# Calculated maximum zone-centre phonon frequency without LO shift and minimum optical phonon frequency of crystals of space group I-4

We calculated the maximum zone-centre phonon frequency without LO shift and minimum optical phonon frequency of 12 crystals of space group I-4. The calculations used PET-OMAD-S and were run in UPET. The mean atomic mass is not a result of the calculations. It follows from the formula.

```
crystal     mean atomic mass (u)  max. phonon at Γ, no LO shift (cm⁻¹)  min. optical phonon at Γ (cm⁻¹)
CaMgW2Se8                  88.65                                309.29                            16.65
SiGe2SnN4                  43.51                                765.13                          −222.40
Cu2ZnSnS4                  54.93                                333.84                            72.96
SiSnS4                     45.84                                522.67                            85.55
BNO4                       14.80                                972.89                           294.16
ZnAg2SnS4                  66.01                                332.26                            34.45
CdCu2SiSe4                 72.93                                372.86                            51.48
SnPbS4                     75.69                                329.53                            49.39
InCuSn2P4                  67.46                                339.97                            70.87
CaMgW2O8                   46.67                                892.50                            72.60
LiGaSnS4                   46.23                                369.70                            94.50
CaMgW2S8                   57.38                                464.75                            37.65
```

In general, a higher maximum zone-centre phonon frequency without LO shift goes with a lower mean atomic mass. Compare CdCu2SiSe4 with Cu2ZnSnS4. The maximum zone-centre phonon frequency without LO shift is 372.86 cm⁻¹ for CdCu2SiSe4 and 333.84 cm⁻¹ for Cu2ZnSnS4. The mean atomic mass is 72.93 u for CdCu2SiSe4 and 54.93 u for Cu2ZnSnS4, so it is higher for the crystal with the higher maximum zone-centre phonon frequency without LO shift. The 6 crystals that contain sulfur have a mean maximum zone-centre phonon frequency without LO shift of 392.12 cm⁻¹. The others have a mean of 608.77 cm⁻¹. A negative phonon frequency in the table is an imaginary one. It indicates that the crystal is not stable in the structure given.